For 13 crystals that contain scandium, the volume per atom and density were calculated with r2SCAN in the unnamed plane-wave code and are given in the table. The formula alone determines the mean atomic mass given in the table.

```
crystal	mean atomic mass (u)	volume per atom (Å³)	density (g/cm³)
ScTl (rock salt)	124.7	26.00	8.0
LuScN2 (P4/mmm)	62.0	12.37	8.3
Sc2Al (Immm)	39.0	22.88	2.8
Sc3ReBi (Pm-3m)	106.0	28.54	6.2
Sc8H (I-4m2)	40.1	22.68	2.9
ScPt3Sb (Pm-3m)	150.4	23.11	10.8
ScIn3 (Cu3Au type)	97.4	22.70	7.1
ScAl2 (cubic Laves)	33.0	17.97	3.0
Sc2Al (P6_3/mmc)	39.0	21.29	3.0
Sc2Si (R-3m)	39.3	23.42	2.8
ScAl3N4 (P1)	22.7	11.23	3.4
ScAlN2 (R-3m)	25.0	9.82	4.2
NaScSe2 (P4/mmm)	56.5	21.76	4.3
```

As a rule, a higher mean atomic mass goes with a higher density, though not in every case. Sc2Si goes against this: its mean atomic mass is higher than that of ScAl3N4 (39.3 u against 22.7 u), yet its density is lower (2.8 g/cm³ against 3.4 g/cm³). The volume per atom of Sc2Si is 23.42 Å³, that of ScAl3N4 only 11.23 Å³. This outweighs the heavier atoms of Sc2Si, which is therefore the less dense crystal. Sc8H has a higher mean atomic mass than ScAlN2 (40.1 u against 25.0 u), yet a lower density (2.9 g/cm³ against 4.2 g/cm³). This pair is a further exception. Sc8H is less dense than ScAlN2 although its atoms are heavier. The reason is that they take up more room: 22.68 Å³ against 9.82 Å³ per atom. Mean density: 3.3 g/cm³ for the 5 crystals that contain aluminium, 6.3 g/cm³ for the rest.